Calculated net spin moments per atom of crystals of two elements

This table gives calculated net spin moments per atom for 10 crystals of two elements. The calculations used LDA and were run in VASP. The crystal structures were relaxed beforehand with PBEsol. Mean atomic masses were taken from the formulas rather than calculated.

| crystal | structure | mean atomic mass (u) | net moment per atom (μB) |
|---|---|---|---|
| MnBi | NiAs type | 131.96 | 1.632 |
| CoRh | P3m1 | 80.92 | 0.852 |
| Fe3Sn | P6_3/mmc | 71.56 | 1.554 |
| FeNi3 | Cu3Au type | 57.98 | 1.150 |
| FeNi | P4/nmm | 57.27 | 1.432 |
| Co3Si2 | P-6m2 | 46.59 | 0.170 |
| AlCo | Cm | 42.96 | 0.000 |
| Fe2B | I4/mcm | 40.83 | 0.939 |
| VS2 | Pa-3 | 38.35 | 0.426 |
| VS2 | Pnnm | 38.35 | 0.227 |

The net spin moment per atom is largest for MnBi (1.632 μB) and smallest for AlCo (0.000 μB). The mean atomic mass mostly goes up with the net spin moment per atom. Compare FeNi and CoRh. The net spin moment per atom is 1.432 μB for FeNi and 0.852 μB for CoRh, so FeNi has the larger net spin moment per atom. Still, its mean atomic mass of 57.27 u is lower than the 80.92 u of CoRh. VS2 (Pa-3) and AlCo break the pattern too. With 0.426 μB, VS2 (Pa-3) has the larger net spin moment per atom of the two, while AlCo has 0.000 μB. Even so, VS2 (Pa-3) has the lower mean atomic mass: 38.35 u, compared with 42.96 u for AlCo.